### Computed values: minimum optical phonon frequency and density of crystals of space group I-4 that contain selenium

UPET 0.3.1 was used with PET-MAD-S 1.6 to calculate the minimum optical phonon frequency and density of 11 crystals of space group I-4 that contain selenium. The table gives the results. Unlike the other columns, the mean atomic mass is fixed by the formula. It was not calculated.

```
crystal,min. optical phonon at Γ (cm⁻¹),density (g/cm³),mean atomic mass (u)
Li2CdSiSe4,60,4.024,59
LiAl2AgSe4,51,4.204,61
CdCu2SiSe4,48,5.378,73
In2HgSe4,41,6.019,107
AlGaAg2Se4,33,5.273,79
CdGePbSe4,32,5.254,101
K2HgSiSe4,23,4.295,78
CdAg2SiSe4,19,5.418,84
La4ZnHgSe8,14,5.357,104
CdAu2SiSe4,-38,7.024,106
Au2GePbSe4,-39,7.307,124
```

The minimum optical phonon frequency is highest for Li2CdSiSe4 and lowest for Au2GePbSe4. The values are 60 cm⁻¹ and -39 cm⁻¹. The minimum optical phonon frequency tends to fall as the mean atomic mass rises. It is mostly lower where the mean atomic mass is higher. Check In2HgSe4 and CdAg2SiSe4 for yourself. In2HgSe4 has the higher mean atomic mass (107 u, against 84 u for CdAg2SiSe4), yet its minimum optical phonon frequency (41 cm⁻¹) is higher than that of CdAg2SiSe4 (19 cm⁻¹). One element moves down a group in the series CdCu2SiSe4 48 cm⁻¹, CdAg2SiSe4 19 cm⁻¹, CdAu2SiSe4 -38 cm⁻¹. The minimum optical phonon frequency goes down every time. La4ZnHgSe8 and CdAu2SiSe4 have nearly the same mean atomic mass, 104 u and 106 u. Their minimum optical phonon frequency differs clearly, 14 cm⁻¹ against -38 cm⁻¹.

A negative entry in the phonon table marks an imaginary frequency. Such a mode means the structure is unstable in this form.